Calculated electron affinity, ionisation energy and minimum direct gap for films that contain silicon

The table below lists the electron affinity, ionisation energy and minimum direct gap of 15 films that contain silicon, all calculated with PBEsol in Quantum ESPRESSO.

```
crystal         crystal structure              film  electron affinity (eV)  ionisation energy (eV)  minimum direct gap (eV)
Sc2Si2O7(110)                C2/m            10.2 Å                     3.0                     7.2                    4.320
SiC(10-10)               wurtzite  13.3 Å, H-capped                     2.5                     4.9                    2.837
MgSiO3(001)                  C2/m            16.5 Å                     3.3                     6.1                    2.821
In2Si2O7(110)                C2/m            15.6 Å                     4.9                     7.3                    2.552
SiGe2Sn(11-20)               P3m1   8.2 Å, H-capped                     3.4                     4.7                    1.557
SiGe(001)                    C2/m   6.7 Å, H-capped                     3.6                     5.0                    1.505
Si4GeSn(010)                   Cm   8.0 Å, H-capped                     3.6                     4.7                    1.118
Si2Ge(11-20)                P-3m1   7.8 Å, H-capped                     3.5                     4.6                    1.106
Si2GeC(100)                Pmn2_1             6.8 Å                     4.6                     4.9                    0.751
TiSiGeC(11-20)               P3m1             5.4 Å                     4.2                     4.7                    0.708
SiGeSn(100)                  C2/m  18.6 Å, H-capped                     4.1                     4.3                    0.470
Si3Sn(010)                   Fmm2  19.2 Å, H-capped                     4.0                     4.3                    0.425
SiSn(0001)               P6_3/mmc  20.7 Å, H-capped                     4.1                     4.5                    0.344
Si7Sn(010)                   Cmm2  19.0 Å, H-capped                     4.0                     4.2                    0.284
Si4GeC(010)                  Imm2             3.6 Å                     4.2                     4.4                    0.177
```

Crystals with a higher ionisation energy mostly have a larger minimum direct gap as well, although the trend is not strict. One exception to this is Si2GeC(100), which has a higher ionisation energy than SiGe2Sn(11-20) (4.9 eV against 4.7 eV), yet its minimum direct gap of 0.751 eV is smaller than the 1.557 eV of SiGe2Sn(11-20). The 3 crystals that contain oxygen have a mean minimum direct gap of 3.231 eV, while the others average 0.940 eV. Sc2Si2O7(110) shows the largest minimum direct gap in this set, 4.320 eV, and Si4GeC(010) the smallest, 0.177 eV. Sc2Si2O7(110) and In2Si2O7(110) have nearly the same ionisation energy, 7.2 eV and 7.3 eV, yet their minimum direct gap differs clearly, at 4.320 eV and 2.552 eV.